**Calculated values of outward shift of the neighbours, defect formation energy and maximum shift of a host atom for point defects in crystals that contain silver**

Here we gather the calculated outward shift of the neighbours, defect formation energy and maximum shift of a host atom of 13 point defects in crystals that contain silver. Every value was obtained with PET-OMat-S using UPET.

| crystal | crystal structure | defect | mean outward shift of neighbours (Å) | defect formation energy (eV) | max. shift of a host atom (Å) |
|---|---|---|---|---|---|
| Na2AgBi3S6 | C2/m | Bi vacancy (site 1 of 2), cell of 23 atoms | 0.11 | 2.8 | 0.697 |
| AgBiP2Se6 | – | Bi-on-Se antisite (3-fold site), sheet, cell of 30 atoms | −0.02 | 1.1 | 0.274 |
| Cu2AgPd | P4/mmm | Cu-on-Ag antisite, cell of 32 atoms | −0.06 | −0.1 | 0.068 |
| Na3In2Ag | Fd-3m | Ag vacancy, cell of 23 atoms | −0.03 | 0.6 | 0.044 |
| AlAg3 | Cu3Au type | Ag vacancy, cell of 31 atoms | −0.05 | 0.6 | 0.087 |
| Al2CuAg2 | Immm | Cu vacancy, cell of 34 atoms | 0.00 | 0.5 | 0.070 |
| InAgAu3 | P3m1 | Au vacancy (next to 2 Ag, 6 Au and 3 In), cell of 29 atoms | −0.16 | 0.6 | 0.409 |
| AlGaAg2Se4 | I-4 | Al-on-Ag antisite (site 2 of 2), cell of 40 atoms | −0.18 | 0.7 | 0.184 |
| Ta2AgSb3 | P-4m2 | Sb vacancy (8-fold site), cell of 23 atoms | −0.15 | 2.2 | 0.387 |
| InAgSe2 | I-42d | In vacancy, cell of 31 atoms | −0.12 | 3.4 | 0.212 |
| Li4InAg2Bi | R3m | Li-on-Ag antisite (next to 1 Bi, 3 In and 10 Li), cell of 32 atoms | 0.02 | 0.0 | 0.063 |
| NaAgCl2 | P2/m | Ag vacancy (site 2 of 2), cell of 23 atoms | 0.11 | 0.7 | 0.336 |
| AlCd2AgTe4 | Pmm2 | Te vacancy (next to 2 Al and 2 Cd), cell of 31 atoms | −0.17 | 3.1 | 0.995 |

The two ends of the table in maximum shift of a host atom are the Te vacancy in AlCd2AgTe4, with 0.995 Å, and the Ag vacancy in Na3In2Ag, with 0.044 Å, the former having the largest maximum shift of a host atom and the latter the smallest maximum shift of a host atom. The table suggests that the defect formation energy follows the maximum shift of a host atom in the same direction, so that a larger maximum shift of a host atom generally goes along with a higher defect formation energy. A counterexample is provided by the Au vacancy in InAgAu3, whose maximum shift of a host atom of 0.409 Å is larger than the 0.212 Å of the In vacancy in InAgSe2, while its defect formation energy (0.6 eV) is nevertheless lower than the 3.4 eV of the In vacancy in InAgSe2. Another case runs against the tendency too. The maximum shift of a host atom of the Cu-on-Ag antisite in Cu2AgPd is larger than that of the Ag vacancy in Na3In2Ag, 0.068 Å as against 0.044 Å, but the Cu-on-Ag antisite in Cu2AgPd shows a lower defect formation energy, −0.1 eV as opposed to 0.6 eV.

The defect energies refer to neutral defects, with atoms exchanged with the pure elements.